Density and mean nearest-neighbour distance for a set of crystals of space group P4/mmm

This table holds calculated density and mean nearest-neighbour distance for 6 crystals of space group P4/mmm. The calculations were done in GPAW at the r2SCAN level. One column, the mean atomic mass, comes from the formula rather than from the calculations.

| crystal | mean atomic mass (u) | density (g/cm³) | mean nearest-neighbour distance (Å) |
|---|---|---|---|
| RbRu2BiO6 | 59.26 | 8.06 | 2.10 |
| Ca2TiSnO6 | 34.27 | 4.66 | 2.10 |
| LiAs | 40.93 | 4.21 | 2.83 |
| BaZrAl2O6 | 37.85 | 5.95 | 2.00 |
| SrCaZr2O6 | 40.61 | 4.81 | 2.23 |
| NaLiBr2 | 47.43 | 3.30 | 2.88 |

As a rule, the mean nearest-neighbour distance is smaller where the density is higher, though the rule is not strict. The tendency does not hold for RbRu2BiO6 and BaZrAl2O6. With 8.06 g/cm³ against 5.95 g/cm³, RbRu2BiO6 has the higher density, but with 2.10 Å against 2.00 Å, its mean nearest-neighbour distance is larger. Of the crystals in the table, NaLiBr2 has the largest mean nearest-neighbour distance (2.88 Å) and BaZrAl2O6 the smallest (2.00 Å).